# Overview of formation energy and minimum direct gap for crystals that contain mercury

For 11 crystals that contain mercury we calculated the formation energy and minimum direct gap with PBEsol in VASP, and the results are in the table below. The mean atomic mass is simply derived from the formula, so it does not depend on the calculations. A word of caution: some of these crystals exist only on paper, and calculations of this kind can't tell us which ones can be made.

| crystal | structure | formation energy (eV/atom) | mean atomic mass (u) | minimum direct gap (eV) |
|---|---|---|---|---|
| Hg2Pb2Te3Se | Pm | -0.22 | 159.67 | 0.26 |
| Cd4HgTe5 | I-4 | -0.33 | 128.82 | 0.35 |
| Zn3HgTe2SeS | Cm | -0.42 | 95.37 | 0.38 |
| Zn3Hg2SeS4 | Imm2 | -0.52 | 80.45 | 0.46 |
| Zn3CdHgTe5 | Cm | -0.34 | 114.71 | 0.56 |
| Cd4HgS5 | P6_3mc | -0.53 | 81.05 | 0.57 |
| Zn3HgSe2S2 | P3m1 | -0.56 | 77.35 | 0.67 |
| Mg2HgSeS2 | Imm2 | -0.96 | 65.38 | 1.33 |
| LiHgPO4 | Pnma | -1.82 | 43.21 | 1.57 |
| K2Hg3Ge2S8 | C2 | -0.56 | 72.11 | 1.99 |
| MgHgHF3 | Cmcm | -1.85 | 47.15 | 3.12 |

On the whole, the minimum direct gap and the formation energy move in opposite directions: a larger minimum direct gap tends to come with a lower formation energy. K2Hg3Ge2S8 and Mg2HgSeS2 do not follow this. The minimum direct gap of K2Hg3Ge2S8 is larger (1.99 eV versus 1.33 eV), but its formation energy of -0.56 eV/atom is higher than the -0.96 eV/atom of Mg2HgSeS2. Looking at the 4 crystals that contain tellurium, their minimum direct gap averages 0.39 eV. The other crystals average 1.39 eV.